We consider 10 point defects in crystals that contain nitrogen. Their density of states near the Fermi level, distance to the site's neighbours and change in volume per atom were calculated with Quantum ESPRESSO at the PBEsol level and are listed below.

| crystal | crystal structure | defect | DOS within 0.4 eV of the Fermi level (states/eV per atom) | mean distance to neighbours (Å) | change in volume (%) |
|---|---|---|---|---|---|
| ZrHf7N8 | P-6m2 | 12.5% C | 0.2 | 2.2471 | 1.0 |
| Zr2HfN3 | P-3m1 | 8.33% C | 0.3 | 2.2587 | 0.7 |
| Zr4CN3 | Pm-3m | 12.5% Pb | 0.3 | 2.4466 | 5.0 |
| ZrN | rock salt | P-doped, cell of 32 atoms | 0.3 | 2.4317 | 3.3 |
| Nb4N3 | I4/mmm | 16.7% O | 0.4 | 2.2290 | 0.3 |
| ZrTiN2 | R-3m | 25% V | 0.4 | 2.1390 | −0.9 |
| Ti4NbN5 | C2/m | O-doped, cell of 30 atoms | 0.4 | 2.2248 | 0.3 |
| Ti3Nb2N5 | I4/mmm | 20% P | 0.4 | 2.4983 | 15.0 |
| RuMo7N8 | P-3m1 | 14.3% Nb | 0.5 | 2.2370 | 1.0 |
| Ti3CrN4 | Pm-3m | 25% Cl | 0.6 | 2.2415 | 16.3 |

In general, a larger change in volume per atom goes together with a larger distance to the site's neighbours. Not every pair follows this pattern. For Ti3CrN4 with 25% Cl the change in volume per atom is 16.3 % and for P-doped ZrN it is 3.3 %, so Ti3CrN4 with 25% Cl has the larger change in volume per atom, yet the distance to the site's neighbours of Ti3CrN4 with 25% Cl, 2.2415 Å, is smaller than the 2.4317 Å of P-doped ZrN. For the 4 crystals that contain titanium, the change in volume per atom averages 7.7 %, against 1.9 % for the other crystals. The change in volume per atom is largest for Ti3CrN4 with 25% Cl, at 16.3 %, and smallest for ZrTiN2 with 25% V, at −0.9 %.